Below are 14 crystals that contain scandium with their effective hole mass, effective electron mass and band gap. We computed them with PBEsol, using SIESTA. The structures were relaxed beforehand with PBE. Mean atomic masses come from the formulas, not from the calculations. The band gaps here come from PBEsol. They are usually smaller than measured values.

```
crystal      structure  hole mass (mₑ)  electron mass (mₑ)  band gap (eV)  mean atomic mass (u)
Sc4InN5           R-3m             0.4               0.361          0.415                  36.5
YSc3InN5           R3m             0.4               0.339          0.444                  40.9
Sc3GaInN5          R3m             0.6               0.520          1.053                  38.9
Sc3InBN5           R3m             0.6               0.479          0.690                  33.1
YScInN3           Imm2             0.6               0.380          1.085                  48.5
Sc3Al3In2N8         Pm             0.7               0.278          1.778                  34.8
ScInN2            Amm2             0.7               0.359          0.813                  46.9
YSc2Al2GaN6         C2             0.7               0.400          1.116                  32.2
ScAl2BiO6          R32             1.3               0.471          2.317                  40.4
YScAl2Ga4N8      I-4m2             1.5               0.229          1.715                  36.2
ScAl2InO6           R3             1.7               0.381          3.322                  31.0
KScZr2O6          Amm2             1.8               1.574          3.284                  36.2
Sc4Ga3BN8           Pm             2.6               0.328          1.986                  32.0
ScGaSnO5          P2/m             5.2               0.343          1.858                  39.2
```

Crystals that contain oxygen (4 of them) average 2.5 mₑ in effective hole mass, the rest 0.9 mₑ. In most cases, the crystal with the larger band gap also has the larger effective hole mass. Not all crystals follow this. ScAl2InO6 has a larger band gap than ScGaSnO5, 3.322 eV against 1.858 eV. Its effective hole mass, 1.7 mₑ, is still smaller than the 5.2 mₑ of ScGaSnO5.